This data set contains 17 crystals of four elements. For each, UPET 0.3.1 with PET-OMat-S provides the calculated elastic constant C44 and bulk modulus.

| crystal | C44 (GPa) | bulk modulus (GPa) |
|---|---|---|
| Na2TaNbS6 (R3) | 9.97 | 35 |
| Sr2SnBiP2 (P4mm) | 12.28 | 40 |
| CdW6PbSe6 (P-6) | 15.79 | 43 |
| Al4Ga2SbAs5 (P3m1) | 30.35 | 60 |
| AlGa2SbP2 (P3m1) | 32.22 | 62 |
| MgBe3Se2S2 (R3m) | 22.12 | 68 |
| Al2Ga2InP5 (I-4m2) | 56.01 | 75 |
| AlGa6P4N3 (R3m) | 50.59 | 93 |
| SrLuFe2O5 (P4/mmm) | 48.13 | 120 |
| KBaV2O6 (Fm-3m) | 116.19 | 159 |
| Al3Ni3CuPt (P4mm) | 109.85 | 166 |
| TiWCS (P-6m2) | 70.36 | 193 |
| HfTa2CrN4 (P3m1) | 39.23 | 198 |
| Ti2Ta2NiRu5 (P4mm) | 85.15 | 217 |
| Sc3Al4GaN8 (R-3m) | 127.89 | 223 |
| Ti2MoCN2 (I4mm) | 110.68 | 274 |
| TaWCN (P-6) | 156.83 | 310 |

In most cases, a crystal whose elastic constant C44 is higher also has a higher bulk modulus. Al2Ga2InP5 breaks the pattern relative to HfTa2CrN4. Its elastic constant C44 is higher (56.01 GPa against 39.23 GPa), while its bulk modulus is lower (75 GPa against 198 GPa).

Na2TaNbS6 shows the lowest elastic constant C44 (9.97 GPa), while TaWCN shows the highest (156.83 GPa). For the 3 crystals that contain carbon, the elastic constant C44 averages 112.62 GPa, compared with 53.98 GPa for the rest.